Computed density of states near the Fermi level, lattice parameter a and density across crystals of space group R-3m

Calculations with SCAN in GPAW gave the density of states near the Fermi level, lattice parameter a and density shown here. The set covers 6 crystals of space group R-3m.

| crystal | DOS within 0.2 eV of the Fermi level (states/eV per atom) | a (Å) | density (g/cm³) |
|---|---|---|---|
| GaTlTe2 | 0.221 | 4.1483 | 7.63 |
| MgAl | 0.397 | 3.0672 | 2.20 |
| RhRu | 0.947 | 2.6723 | 12.49 |
| GaInTe2 | 0.405 | 4.2405 | 6.73 |
| GaAuTe2 | 0.461 | 4.0700 | 9.18 |
| WMo | 0.677 | 2.9889 | 14.55 |

The density of states near the Fermi level is highest for RhRu and lowest for GaTlTe2. The two values are 0.947 states/eV per atom and 0.221 states/eV per atom. In most cases, where the density is higher, the density of states near the Fermi level is higher. GaTlTe2 goes against this. Its density is higher than that of MgAl (7.63 g/cm³ against 2.20 g/cm³). Yet its density of states near the Fermi level is lower (0.221 states/eV per atom against 0.397 states/eV per atom). Among the 3 crystals that contain tellurium, the mean density of states near the Fermi level is 0.362 states/eV per atom. Among the others it is 0.674 states/eV per atom.